## Density of states near the Fermi level and distance to the site's neighbours of point defects in crystals that contain selenium

What we had here were 19 point defects in crystals that contain selenium, and for each of them we calculated the density of states near the Fermi level and distance to the site's neighbours with rev-vdW-DF2, using CP2K 2026.2.

| crystal | crystal structure | defect | DOS within 0.4 eV of the Fermi level (states/eV per atom) | mean distance to neighbours (Å) |
|---|---|---|---|---|
| Nb2Mo2Se3S5 | P3m1 | 11.1% Sb | 0.421 | 2.99 |
| WMoTe3Se | Pm | 16.7% Bi | 0.433 | 2.93 |
| TaWTe2Se2 | P3m1 | 12.5% I | 0.496 | 2.80 |
| NbMoSe4 | P-6m2 | Sb-doped, cell of 24 atoms | 0.297 | 2.79 |
| TaSnSe4 | P-3m1 | In-doped, cell of 24 atoms | 0.263 | 2.78 |
| PtTeSe | C2/m | 8.33% In | 0.329 | 2.77 |
| HfSnSe2S2 | – | 25% Sb, sheet | 0.177 | 2.72 |
| Pt3Se5S | P3m1 | 5% Sb | 0.236 | 2.68 |
| TaMoSe3S | P3m1 | 8.33% As, +1% biaxial strain in the (0001) plane | 0.415 | 2.65 |
| NbSnSeS3 | P3m1 | 16.7% Cl | 0.419 | 2.64 |
| ZrHfTa2Se8 | P2/m | 6.25% As | 0.372 | 2.63 |
| TaSnSe2S2 | P3m1 | 25% Cl | 0.375 | 2.63 |
| TaMo3Se2S6 | Pm | 8.33% As | 0.303 | 2.61 |
| ZrTaSe4 | C2/c | 16.7% Al | 0.373 | 2.59 |
| Hf2TeSe3 | P3m1 | S-doped, cell of 24 atoms | 0.355 | 2.58 |
| PtSeS | P-3m1 | Ga-doped, cell of 24 atoms | 0.224 | 2.55 |
| TaSe2 | CdI2 type | 25% P, −2.25% biaxial strain in the (0001) plane | 0.432 | 2.46 |
| Cu3AsSe4 | I-42m | Mo-doped, cell of 32 atoms | 0.459 | 2.40 |
| TaWSe2S2 | P3m1 | 25% P | 0.281 | 2.32 |

For density of states near the Fermi level, the range ran from 0.177 states/eV per atom for HfSnSe2S2 with 25% Sb up to 0.496 states/eV per atom for TaWTe2Se2 with 12.5% I. Between distance to the site's neighbours and density of states near the Fermi level we found no clear relation in this table. Among the 3 crystals that contain platinum, the average density of states near the Fermi level was 0.263 states/eV per atom, against 0.367 states/eV per atom among all the others. For TaWTe2Se2 with 12.5% I and In-doped TaSnSe4 the distance to the site's neighbours was practically the same (2.80 Å and 2.78 Å), while the density of states near the Fermi level was not, with 0.496 states/eV per atom for TaWTe2Se2 with 12.5% I and 0.263 states/eV per atom for In-doped TaSnSe4.